Below are formation energy, volume per atom and density for 8 crystals that contain platinum. These are calculated values, obtained with PBE in SIESTA 5.4.2. The mean atomic mass needs no calculation. It is fixed by the formula.

```
crystal,mean atomic mass (u),formation energy (eV/atom),volume per atom (Å³),density (g/cm³)
Pt3S4 (Fd-3m),102,-0.37,18.29,9.3
NiPt2Ru (P4/mmm),137,0.12,14.07,16.2
PdPt3Si3Ge (Pm),106,-0.55,15.83,11.1
Y5Pt2Bi (I4/mcm),130,-0.94,26.43,8.2
MnNi6Pt (P4/mmm),75,-0.08,11.85,10.5
PtGe (Pnma),134,-0.42,17.07,13.0
NiPtSi2 (Pm),77,-0.56,13.92,9.2
Ni3PtMo4 (P4/mmm),94,-0.06,13.77,11.4
```

NiPt2Ru and Y5Pt2Bi mark the two ends of the density range. The value is 16.2 g/cm³ for NiPt2Ru and 8.2 g/cm³ for Y5Pt2Bi. A higher formation energy tends to go with a higher density. This is a tendency, not a strict rule. The tendency does not hold for Pt3S4 and PdPt3Si3Ge. Here Pt3S4 has the higher formation energy, −0.37 eV/atom against −0.55 eV/atom, but a lower density, 9.3 g/cm³ against 11.1 g/cm³.